The table below lists the band gap and formation energy of 9 crystals that contain magnesium, calculated with PBEsol in GPAW.

\begin{tabular}{lrrr}
\hline
crystal & structure & band gap (eV) & formation energy (eV/atom) \\
\hline
Lu2MgO4 & I4/mmm & 3.175 & -3.049 \\
Mg6WSeO12 & R-3 & 2.798 & -2.284 \\
Mg7CdTe2Se2S4 & Pm & 1.564 & -1.103 \\
MgZnSnSe4 & Ama2 & 1.133 & -0.642 \\
MgSn2SeS2 & I4/mmm & 0.283 & -0.719 \\
Mg2Cu4Se3S3 & P3m1 & 0.000 & -0.453 \\
Mg2PbPBr3 & P4/mmm & 0.000 & -0.905 \\
MgInP2C2 & Pmm2 & 0.000 & 0.343 \\
MgSc2Al & Heusler & 0.000 & -0.294 \\
\hline
\end{tabular}

The table suggests that the formation energy generally runs against the band gap: crystals whose band gap is larger mostly have a formation energy that is lower. MgZnSnSe4 is one case that doesn't fit. Its band gap of 1.133 eV is larger than the 0.000 eV of Mg2PbPBr3. Its formation energy of −0.642 eV/atom is higher than the −0.905 eV/atom of Mg2PbPBr3. As a rule, band gaps from PBEsol come out smaller than measured values.